## Calculated distance to the site's neighbours and density of states near the Fermi level for point defects in crystals that contain vanadium

We calculated the distance to the site's neighbours and density of states near the Fermi level of 6 point defects in crystals that contain vanadium with BEEF-vdW, using VASP, and list them in the table.

```
crystal,crystal structure,defect,mean distance to neighbours (Å),DOS within 0.4 eV of the Fermi level (states/eV per atom)
V3Cu2,I4/mmm,"Ni-doped, cell of 25 atoms",2.719,0.857
VB2,P6/mmm,"W-doped, cell of 24 atoms",2.340,0.417
V3Co,Pm-3n,"Cu-doped, cell of 32 atoms",2.635,1.188
VIr,P4/mmm,"W-doped, cell of 32 atoms",2.728,1.084
V3Sn,Pm-3n,4.17% Mo,2.897,1.369
V3Ge,Pm-3n,"Sb-doped, cell of 32 atoms",2.741,1.272
```

The distance to the site's neighbours ranges from 2.340 Å for W-doped VB2 up to 2.897 Å for V3Sn with 4.17% Mo. Crystals with a larger distance to the site's neighbours tend to have a higher density of states near the Fermi level as well. Not every pair fits, however. Compared with Cu-doped V3Co, Ni-doped V3Cu2 has the larger distance to the site's neighbours, 2.719 Å against 2.635 Å, and still its density of states near the Fermi level of 0.857 states/eV per atom is lower than the 1.188 states/eV per atom of Cu-doped V3Co. The comparison of Ni-doped V3Cu2 with Sb-doped V3Ge shows that a similar distance to the site's neighbours (2.719 Å and 2.741 Å) does not imply a similar density of states near the Fermi level (0.857 states/eV per atom and 1.272 states/eV per atom).